Computed work function and density of states near the Fermi level of selected films with (110) faces

The following entries cover 11 films with (110) faces. Their work function and density of states near the Fermi level are calculated values, obtained with r2SCAN+SOC in the unnamed plane-wave code. The crystal structures had previously been relaxed with PBEsol.

```
crystal       crystal structure                     film  work function (eV)  DOS within 0.2 eV of the Fermi level (states/eV per atom)
HfN(110)              rock salt                   12.7 Å                3.65                                                      0.423
Al2RhOs(110)            Heusler                   12.7 Å                4.87                                                      0.468
W6Mo(110)                  C2/m                   13.0 Å                4.61                                                      0.585
LaAg2(110)                 Imma                    6.0 Å                3.29                                                      0.902
Au(110)                     fcc                   10.1 Å                4.99                                                      0.317
Mo6C5(110)                 C2/m                    4.4 Å                3.92                                                      0.711
Al4CuW(110)                Cmme                    9.0 Å                4.26                                                      0.449
WMoSi4(110)                Imma                    5.9 Å                4.93                                                      0.413
GaPt(110)                     –  10 Å, Ga at the surface                4.79                                                      0.343
TaWMo2(110)             Heusler                    4.5 Å                4.49                                                      0.830
TiAlRu2(110)            Heusler                   12.8 Å                4.61                                                      0.668
```

A higher density of states near the Fermi level generally goes with a smaller work function in this table, with some exceptions. One exception is TiAlRu2(110): its density of states near the Fermi level of 0.668 states/eV per atom is higher than the 0.423 states/eV per atom of HfN(110), but its work function, 4.61 eV, is larger than that of HfN(110), 3.65 eV. Another exception concerns W6Mo(110) and Al4CuW(110). Of the two, W6Mo(110) has the higher density of states near the Fermi level, 0.585 states/eV per atom as opposed to 0.449 states/eV per atom, whereas its work function is larger: 4.61 eV for W6Mo(110) and 4.26 eV for Al4CuW(110). In this table the largest work function belongs to Au(110) (4.99 eV) and the smallest to LaAg2(110) (3.29 eV).